Minimum direct gaps of crystals that contain scandium

I calculated the minimum direct gaps of 8 crystals that contain scandium with optB88-vdW in CP2K 2026.2, and the table below lists the results. I used structures relaxed with PBE+D3(BJ) as input for these calculations. The mean atomic mass is not a result of the calculations. It follows directly from the formula.

```
crystal            mean atomic mass (u)  minimum direct gap (eV)
ScInSe3 (P3m1)                     79.3                      1.0
ScSbTeSe2 (R3m)                    90.5                      0.6
LuScBr2O2 (P4mm)                   68.6                      3.8
ScB5N6 (R32)                       15.3                      2.4
ScAl2BN4 (Cm)                      20.7                      2.1
ScAsTeSe2 (R3m)                    81.1                      0.8
ScSb3Te3Se3 (R3m)                 103.0                      0.7
ScAuF4 (Cmmm)                      53.0                      1.0
```

In this set the minimum direct gap is smallest for ScSbTeSe2 (0.6 eV) and largest for LuScBr2O2 (3.8 eV). As a rule, a higher mean atomic mass goes with a smaller minimum direct gap in this table. Compare LuScBr2O2 with ScAl2BN4: the first has the higher mean atomic mass (68.6 u against 20.7 u) and still the larger minimum direct gap (3.8 eV against 2.1 eV).